The 7 crystals of space group P-62m in the table were treated with PET-OMat-S in UPET 0.3.1, and their elastic constant C13 and density are given as calculated. Unlike the other columns, the mean atomic mass comes from the formula, not from the calculations.

\begin{tabular}{lrrr}
\hline
crystal & C13 (GPa) & density (g/cm³) & mean atomic mass (u) \\
\hline
Ta6NiGe2 & 152 & 14.23 & 143.29 \\
Ta4Nb2C3N3 & 150 & 12.09 & 82.31 \\
ZrHfSn & 88 & 9.44 & 129.47 \\
Ni6Si2C & 192 & 7.64 & 46.70 \\
Ca3Ag3SbAs2 & 41 & 5.75 & 79.49 \\
Sc3Al3Ga2Pt & 65 & 5.67 & 61.15 \\
SrLiP & 26 & 3.08 & 41.84 \\
\hline
\end{tabular}

Among these crystals, the elastic constant C13 is highest for Ni6Si2C (192 GPa) and lowest for SrLiP (26 GPa). Crystals with a higher density tend to have a higher elastic constant C13 as well. The trend does not hold for Ta4Nb2C3N3 relative to Ni6Si2C. The density is higher for Ta4Nb2C3N3 (12.09 g/cm³) than for Ni6Si2C (7.64 g/cm³), while the elastic constant C13 is lower for Ta4Nb2C3N3 (150 GPa) than for Ni6Si2C (192 GPa).